Using Quantum ESPRESSO with revPBE, we computed the volume per atom, formation energy and Fermi velocity of 8 crystals that contain titanium, and the table reports the results.

\begin{tabular}{lrrrr}
\hline
crystal & structure & volume per atom (Å³) & formation energy (eV/atom) & mean Fermi velocity (×10⁵ m/s) \\
\hline
TiRh & WC type & 15.617 & -0.4598 & 2.46 \\
TiAl & R-3m & 17.081 & -0.1951 & 2.80 \\
TiNbCN & P3m1 & 11.027 & -0.7460 & 3.19 \\
TiCu2Mo & Pmmm & 14.189 & 0.0881 & 3.35 \\
TiNbCu2 & Pmmm & 14.917 & 0.0104 & 3.69 \\
TiTaCu2 & Pmmm & 14.925 & 0.0382 & 3.73 \\
TiRh & R-3m & 15.677 & -0.4917 & 4.41 \\
TiRu & CsCl type & 14.815 & -0.7392 & 6.20 \\
\hline
\end{tabular}

The highest formation energy in the table belongs to TiCu2Mo (0.0881 eV/atom), and the lowest to TiNbCN (-0.7460 eV/atom). The data give no clear sign that the formation energy depends on the volume per atom. The volume per atom hardly distinguishes TiNbCu2 from TiRu, with 14.917 Å³ and 14.815 Å³. Their formation energies, however, are 0.0104 eV/atom and -0.7392 eV/atom. The 3 crystals that contain copper have a mean formation energy of 0.0456 eV/atom, the others one of -0.5264 eV/atom.